For 6 films that contain phosphorus, we report the ionisation energy, band gap and electron affinity as obtained from calculations with PBE+D3(BJ), run in GPAW. The crystal structures used here had already been relaxed with LDA before these calculations were run.

| crystal | crystal structure | film | ionisation energy (eV) | band gap (eV) | electron affinity (eV) |
|---|---|---|---|---|---|
| GaAlP2(11-20) | P3m1 | 9.6 Å | 5.540 | 1.74 | 3.797 |
| Al4As3P(10-10) | – | 14 Å, P at the surface | 5.450 | 1.57 | 3.880 |
| AlInAsP(11-20) | R3m | 8.1 Å | 5.344 | 1.30 | 4.048 |
| AlIn2As2P(010) | Cm | 6.2 Å | 5.164 | 0.46 | 4.699 |
| ZnSnP2(110) | I-42d | 7.9 Å | 5.118 | 0.65 | 4.465 |
| GaInAsP(11-20) | R3m | 8.1 Å | 5.101 | 1.21 | 3.893 |

In general, the electron affinity runs against the band gap: where the band gap is larger, the electron affinity is usually smaller. An example that runs the other way is AlInAsP(11-20), whose band gap of 1.30 eV is larger than the 1.21 eV of GaInAsP(11-20), while its electron affinity, 4.048 eV, is larger than the 3.893 eV found for GaInAsP(11-20). Of all entries, AlIn2As2P(010) has the largest electron affinity, at 4.699 eV, while GaAlP2(11-20) has the smallest electron affinity, at 3.797 eV.